The table lists 19 crystals of space group Pm with their volume per atom, Debye temperature, longitudinal speed of sound and Poisson's ratio. All values were calculated with MACE-MPA-0 in MACE.

\begin{tabular}{lrrrr}
\hline
crystal & volume per atom (Å³) & elastic Debye temperature (K) & longitudinal speed of sound (km/s) & Poisson's ratio \\
\hline
Si2SnN4 & 12.423 & 556.3 & 7.3 & 0.30 \\
Fe5Ni4Pt3 & 12.784 & 370.4 & 5.0 & 0.31 \\
CoNiRu2Si4 & 12.891 & 519.6 & 6.6 & 0.28 \\
Mn2Fe2CoNiPt2 & 12.996 & 339.8 & 4.4 & 0.29 \\
Al2Ni2Cu3Pt3 & 13.501 & 321.0 & 4.6 & 0.33 \\
MgZn2HgO4 & 13.700 & 302.9 & 4.7 & 0.37 \\
Co2Pt2Si3Ge & 13.846 & 392.0 & 5.3 & 0.30 \\
Ni3PtSiGe3 & 14.148 & 332.8 & 4.7 & 0.32 \\
Ga2B2SbAsN2 & 14.280 & 354.9 & 4.9 & 0.31 \\
CoPt5Si2Ge & 14.543 & 237.3 & 4.1 & 0.39 \\
Ni2Pd2SiGe3 & 14.623 & 321.9 & 4.7 & 0.33 \\
PdPtSiGe & 15.778 & 294.5 & 4.5 & 0.34 \\
Zr2TiMoSi4 & 16.058 & 526.1 & 7.0 & 0.25 \\
Pd2PtRuGe4 & 16.205 & 284.0 & 4.4 & 0.34 \\
Ni4CuAg7Sn4 & 16.903 & 192.1 & 3.4 & 0.39 \\
Si4Ge3SnPb3C5 & 18.012 & 259.6 & 4.1 & 0.33 \\
Re3MoSb2S4 & 18.766 & 273.6 & 3.8 & 0.25 \\
ZrHfTiVO8 & 19.203 & 288.4 & 5.6 & 0.40 \\
AlSb3As2P2 & 24.532 & 197.7 & 3.5 & 0.34 \\
\hline
\end{tabular}

The volume per atom ranges from 12.423 Å³ for Si2SnN4 to 24.532 Å³ for AlSb3As2P2. Crystals with a higher Debye temperature tend to have a smaller volume per atom. The rule is not strict. Zr2TiMoSi4 and Al2Ni2Cu3Pt3 break the pattern. With 526.1 K against 321.0 K, Zr2TiMoSi4 has the higher Debye temperature. Its volume per atom of 16.058 Å³ is larger than the 13.501 Å³ of Al2Ni2Cu3Pt3. 3 crystals in the table contain antimony. Their mean volume per atom is 19.193 Å³. The rest average 14.851 Å³.